## Table of maximum atomic spin moment and density for crystals of three elements

Below, the maximum atomic spin moment and density are listed for 8 crystals of three elements. These values were obtained from calculations with PBEsol in GPAW 26.7.0.

<table>
<tr><th>crystal</th><th>max. spin moment of an atom (μB)</th><th>density (g/cm³)</th></tr>
<tr><td>ZrRu6Si6 (P6/mmm)</td><td>0.1</td><td>7.768</td></tr>
<tr><td>V6GaGe (Pm-3)</td><td>0.2</td><td>7.030</td></tr>
<tr><td>Mn3Al5Ag2 (P4/mmm)</td><td>2.1</td><td>6.092</td></tr>
<tr><td>LaFeS3 (cubic perovskite)</td><td>2.2</td><td>5.249</td></tr>
<tr><td>Mn3Fe4Ni (C2/m)</td><td>2.3</td><td>8.467</td></tr>
<tr><td>MnGa2Si (Heusler)</td><td>3.2</td><td>5.991</td></tr>
<tr><td>Mn2PCl (Cm)</td><td>3.3</td><td>5.066</td></tr>
<tr><td>KMnAs (P4/nmm)</td><td>3.4</td><td>4.026</td></tr>
</table>

The density ranges from 4.026 g/cm³ for KMnAs to 8.467 g/cm³ for Mn3Fe4Ni. Where the density is higher, the maximum atomic spin moment is mostly smaller. Against this tendency, Mn3Fe4Ni has a higher density than V6GaGe (8.467 g/cm³ against 7.030 g/cm³) and still a larger maximum atomic spin moment (2.3 μB against 0.2 μB).